Mean nearest-neighbour distance, surface energy and work function across a set of films that contain tantalum

For 14 films that contain tantalum, we collect here the mean nearest-neighbour distance, surface energy and work function as calculated with PBEsol using GPAW 26.7.0.

| crystal | crystal structure | film | mean nearest-neighbour distance (Å) | surface energy (J/m²) | work function (eV) |
|---|---|---|---|---|---|
| TaVC(11-20) | P3m1 | 4.5 Å | 2.01 | 3.6 | 3.771 |
| TaB(001) | Cmcm | 6.3 Å | 2.05 | 3.8 | 3.757 |
| ScTaB2(100) | Pmn2_1 | 7.8 Å | 2.06 | 2.9 | 3.667 |
| TaNbC(11-20) | P3m1 | 7.8 Å | 2.11 | 3.5 | 3.564 |
| TaNb2CN2(110) | I4mm | 4.4 Å | 2.14 | 1.5 | 3.432 |
| TaP(11-20) | WC type | 8.2 Å | 2.48 | 2.8 | 4.253 |
| TaNbAsP(010) | Imm2 | 6.8 Å | 2.50 | 2.7 | 4.733 |
| TaNbAs2(010) | Imm2 | 5.2 Å | 2.55 | 2.6 | 4.539 |
| TaGaAs(001) | C2 | 4.5 Å | 2.60 | 1.5 | 3.970 |
| TaSiGe(001) | C2 | 6.7 Å | 2.61 | 2.3 | 4.315 |
| TaInSe2(11-20) | P-6m2 | 5.1 Å | 2.64 | 1.0 | 4.237 |
| Ta2WMo(010) | Immm | 4.6 Å | 2.65 | 2.9 | 4.748 |
| TaTe2(010) | C2/m | 5.4 Å | 2.67 | 0.7 | 5.082 |
| Ta2NbIr(110) | Heusler | 9.0 Å | 2.69 | 2.8 | 4.698 |

The mean nearest-neighbour distance spans from 2.01 Å for TaVC(11-20) up to 2.69 Å for Ta2NbIr(110). Broadly, crystals with a larger mean nearest-neighbour distance also tend to have a larger work function. TaNb2CN2(110) does not fit this tendency: its mean nearest-neighbour distance is larger than that of TaVC(11-20) (2.14 Å against 2.01 Å), yet its work function is smaller (3.432 eV against 3.771 eV).